For 11 crystals of two elements we list here the Fermi velocity and density of states near the Fermi level, which were obtained from calculations with SCAN, carried out in GPAW. The crystal structures used here had been relaxed beforehand with PBEsol. The mean atomic mass in the table is not a result of the calculations but follows directly from the chemical formula.

| crystal | structure | mean Fermi velocity (×10⁵ m/s) | DOS within 0.2 eV of the Fermi level (states/eV per atom) | mean atomic mass (u) |
|---|---|---|---|---|
| SrLa | WC type | 2.47 | 1.567 | 113 |
| CuO | P4_2/mmc | 3.02 | 0.544 | 40 |
| Hf2Ag | I4/mmm | 5.03 | 0.366 | 155 |
| VSi2 | I4/mmm | 5.33 | 0.383 | 36 |
| CoAg | P4/mmm | 6.20 | 0.384 | 83 |
| ScB2 | P6/mmm | 6.30 | 0.277 | 22 |
| IrSn | NiAs type | 7.94 | 0.375 | 155 |
| W2Mo | CdI2 type | 8.54 | 0.447 | 155 |
| InAu | P3m1 | 9.32 | 0.360 | 156 |
| PtSn | NiAs type | 10.52 | 0.334 | 157 |
| Cd2Pt | antifluorite | 10.96 | 0.289 | 140 |

The density of states near the Fermi level and the Fermi velocity tend to run in opposite directions: where the density of states near the Fermi level is higher, the Fermi velocity is mostly lower. Compare W2Mo and Hf2Ag. Although the density of states near the Fermi level of W2Mo is higher (0.447 states/eV per atom against 0.366 states/eV per atom), its Fermi velocity (8.54 ×10⁵ m/s) is higher than the 5.03 ×10⁵ m/s of Hf2Ag. With respect to density of states near the Fermi level, Hf2Ag and InAu are almost alike, at 0.366 states/eV per atom and 0.360 states/eV per atom, yet the Fermi velocity is 5.03 ×10⁵ m/s for the one and 9.32 ×10⁵ m/s for the other.